For 12 point defects in crystals that contain tin, the defect formation energy, outward shift of the neighbours and density of states near the Fermi level were calculated with PBE, using the unnamed plane-wave code. The results are given in the following table.

```
crystal     crystal structure                                             defect  defect formation energy (eV)  mean outward shift of neighbours (Å)  DOS within 0.4 eV of the Fermi level (states/eV per atom)
Si5Ge3SnC3                 Cm         Si vacancy (site 1 of 5), cell of 23 atoms                           1.9                                   0.2                                                        0.2
Si5Sn3                    R3m         Si vacancy (site 3 of 5), cell of 31 atoms                           1.7                                   0.5                                                        0.1
GeSn                     Pmma                       Sn vacancy, cell of 31 atoms                           1.6                                  −0.5                                                        0.3
CdSnTeSe                  R3m                Sn-on-Se antisite, cell of 28 atoms                           1.3                                   0.0                                                        0.2
SiGe5Sn2                  R3m                       Si vacancy, cell of 31 atoms                           1.3                                  −0.5                                                        0.2
Si4GeSnC4                  Cm          C vacancy (site 1 of 4), cell of 29 atoms                           0.9                                  −0.1                                                        0.2
GeSn4C3                   R3m                Sn-on-Ge antisite, cell of 32 atoms                           0.8                                   0.2                                                        0.2
AuPdSn8                  C222         Sn vacancy (site 1 of 2), cell of 29 atoms                           0.7                                   0.1                                                        0.4
Mn6SnBi                 P-6m2        Mn vacancy (12-fold site), cell of 23 atoms                           0.5                                   0.0                                                        1.0
CuAgAu3Sn3                 Pm         Au vacancy (site 2 of 3), cell of 31 atoms                           0.5                                  −0.2                                                        0.5
La4InGe4Sn               P4/m                Sn-on-Ge antisite, cell of 30 atoms                           0.4                                   0.1                                                        0.5
Mg2Sn2As3                 R3m  Mg-on-Sn antisite (6-fold site), cell of 28 atoms                          −0.9                                   0.0                                                        0.3
```

On the whole, the defect formation energy decreased as the density of states near the Fermi level increased, so that crystals with a higher density of states near the Fermi level mostly had a lower defect formation energy. A comparison of the Sn vacancy in GeSn and the Sn-on-Ge antisite in GeSn4C3 gave a contrary result: the Sn vacancy in GeSn had a higher density of states near the Fermi level (0.3 states/eV per atom, against 0.2 states/eV per atom for the Sn-on-Ge antisite in GeSn4C3), but its defect formation energy was higher (1.6 eV, against 0.8 eV). The Mn vacancy in Mn6SnBi and the Mg-on-Sn antisite in Mg2Sn2As3 also departed from the tendency: the density of states near the Fermi level of the Mn vacancy in Mn6SnBi was higher (1.0 states/eV per atom compared with 0.3 states/eV per atom), but its defect formation energy (0.5 eV) was higher than the defect formation energy of the Mg-on-Sn antisite in Mg2Sn2As3 (−0.9 eV). Among the crystals in the table, 4 contain silicon. Their mean defect formation energy was 1.4 eV, while that of the others was 0.6 eV.

The defects carried no charge, and their energies were referenced to the pure elements as the source and sink of atoms.